Density and effective electron mass of crystals of space group I4/mmm

The table gives density and effective electron mass for 8 crystals of space group I4/mmm, calculated with r2SCAN in the unnamed code.

```
crystal	density (g/cm³)	electron mass (mₑ)
Li2La2Si3O10	5.06	1.2
Na2La2Zr3O10	5.06	1.2
HgPb2Cl6	5.49	0.4
Na4MgTe2Cl2	3.18	0.4
SrCu2S2	5.20	0.3
Ba4Zr2SnPbO12	6.98	0.3
Pb8Te4Se3S	7.90	0.2
Y7ScIn4N12	6.49	0.1
```

Effective electron mass and density tend to move in opposite directions in this table. The tendency fails for Li2La2Si3O10 and Na4MgTe2Cl2: effective electron mass 1.2 mₑ against 0.4 mₑ, density 5.06 g/cm³ against 3.18 g/cm³. The crystal with the larger effective electron mass, Li2La2Si3O10, has the higher density.